# Band gap, electron affinity and ionisation energy for a set of films that contain lithium

We report here the band gap, electron affinity and ionisation energy of 6 films that contain lithium, each calculated with MS2 in GPAW. The crystal structures used here had previously been relaxed with r2SCAN.

```
crystal          crystal structure    film  band gap (eV)  electron affinity (eV)  ionisation energy (eV)
LiCl(110)                rock salt   5.4 Å           5.12                    1.46                   6.575
LiGaSe2(110)                 I-42d  10.4 Å           2.83                    3.42                   6.245
Li2Se(110)            antifluorite   4.3 Å           3.64                    1.72                   5.360
Li2O(111)             antifluorite   7.9 Å           3.12                    0.86                   3.987
Li4PH(001)                  I4_1/a  12.1 Å           1.65                    1.81                   3.456
Ba2Li2CS(11-20)              P-6m2   8.3 Å           0.28                    2.02                   2.293
```

Among the crystals listed, the largest band gap is found for LiCl(110), at 5.12 eV, while Ba2Li2CS(11-20) has the smallest, at 0.28 eV. Across the table, ionisation energy and band gap broadly rise together. One departure from this trend involves LiGaSe2(110) and Li2Se(110): although the ionisation energy of LiGaSe2(110) is higher (6.245 eV versus 5.360 eV), its band gap, 2.83 eV, is smaller than that of Li2Se(110), 3.64 eV.